For each of 11 point defects in crystals that contain gallium, the table gives the maximum shift of a host atom, defect formation energy and outward shift of the neighbours as calculated with PBEsol in VASP.

| crystal | crystal structure | defect | max. shift of a host atom (Å) | defect formation energy (eV) | mean outward shift of neighbours (Å) |
|---|---|---|---|---|---|
| GaBP2 | P3m1 | B-on-P antisite (next to 3 B and 1 Ga), cell of 36 atoms | 0.333 | 2.24 | -0.22 |
| AlGa3O6 | R3 | O vacancy (site 2 of 2), cell of 39 atoms | 0.325 | 4.97 | -0.09 |
| GaAlN2 | Cm | N vacancy (site 2 of 6), cell of 23 atoms | 0.089 | 3.73 | -0.08 |
| Al4GaSb5 | Imm2 | Ga-on-Al antisite (site 1 of 2), cell of 30 atoms | 0.016 | -0.01 | -0.01 |
| Al6GaInN8 | Pm | N vacancy (site 4 of 8), cell of 31 atoms | 0.399 | 4.18 | -0.01 |
| AlGaAsP | Pmm2 | Ga-on-As antisite, cell of 32 atoms | 0.211 | 2.63 | 0.01 |
| GaBO3 | R-3c | B vacancy, cell of 39 atoms | 0.040 | 10.55 | 0.04 |
| GaInO3 | R3c | In-on-Ga antisite, cell of 40 atoms | 0.148 | 1.02 | 0.12 |
| GaInSbAs | R3m | Sb-on-As antisite, cell of 28 atoms | 0.145 | 0.42 | 0.14 |
| Na2AlGaO4 | Pc | Ga vacancy, cell of 31 atoms | 0.334 | 10.17 | 0.19 |
| GaIn2SbP2 | P3m1 | Sb-on-Ga antisite (next to 1 P and 3 Sb), cell of 36 atoms | 1.208 | 2.10 | 0.35 |

- The values of maximum shift of a host atom span the interval between the Ga-on-Al antisite in Al4GaSb5, with 0.016 Å, and the Sb-on-Ga antisite in GaIn2SbP2, with 1.208 Å.
- Within this set of crystals, the defect formation energy cannot be read off from the maximum shift of a host atom.
- Averaged over the 3 crystals that contain phosphorus, the maximum shift of a host atom is 0.584 Å. For the others the mean is 0.187 Å.
- The B-on-P antisite in GaBP2 and the Ga vacancy in Na2AlGaO4 have nearly the same maximum shift of a host atom (0.333 Å and 0.334 Å) but clearly different defect formation energies (2.24 eV and 10.17 eV).

All defects are taken to be neutral, with energies referred to exchange of atoms with the pure elements.